**Formation energy and density of states near the Fermi level of crystals that contain phosphorus**

For 13 crystals that contain phosphorus, the formation energy and density of states near the Fermi level were obtained from r2SCAN+rVV10 calculations carried out with the unnamed code, and the results are collected in the following table.

<table>
<tr><th>crystal</th><th>structure</th><th>formation energy (eV/atom)</th><th>DOS within 0.2 eV of the Fermi level (states/eV per atom)</th></tr>
<tr><td>GaPd5P</td><td>P4/mmm</td><td>-0.596</td><td>0.125</td></tr>
<tr><td>InBP2</td><td>P-3m1</td><td>0.297</td><td>0.323</td></tr>
<tr><td>GaNi5P</td><td>P4/mmm</td><td>-0.456</td><td>0.171</td></tr>
<tr><td>GaBP2</td><td>P-3m1</td><td>0.249</td><td>0.280</td></tr>
<tr><td>Al2PN</td><td>P-3m1</td><td>-0.347</td><td>0.278</td></tr>
<tr><td>Ga2PN</td><td>P-3m1</td><td>0.276</td><td>0.311</td></tr>
<tr><td>LiCu2P2</td><td>I4/mmm</td><td>-0.378</td><td>0.183</td></tr>
<tr><td>Ta2BP</td><td>R-3m</td><td>-0.720</td><td>0.354</td></tr>
<tr><td>GaNi7P2</td><td>I4/mmm</td><td>-0.468</td><td>0.486</td></tr>
<tr><td>Li2MnCoP2</td><td>P-4m2</td><td>-0.620</td><td>0.484</td></tr>
<tr><td>AlBP2</td><td>P-3m1</td><td>0.108</td><td>0.256</td></tr>
<tr><td>ScBP2</td><td>P-3m1</td><td>-0.502</td><td>0.238</td></tr>
<tr><td>CdSiP2</td><td>P3m1</td><td>-0.034</td><td>0.294</td></tr>
</table>

Knowing the formation energy of a crystal in the table gives little indication of its density of states near the Fermi level. At the upper end of the range of formation energies stands InBP2 with 0.297 eV/atom, and at the lower end Ta2BP with -0.720 eV/atom. Replacing one element by its heavier congeners gives AlBP2 0.108 eV/atom, GaBP2 0.249 eV/atom, InBP2 0.297 eV/atom, and the formation energy increases each time.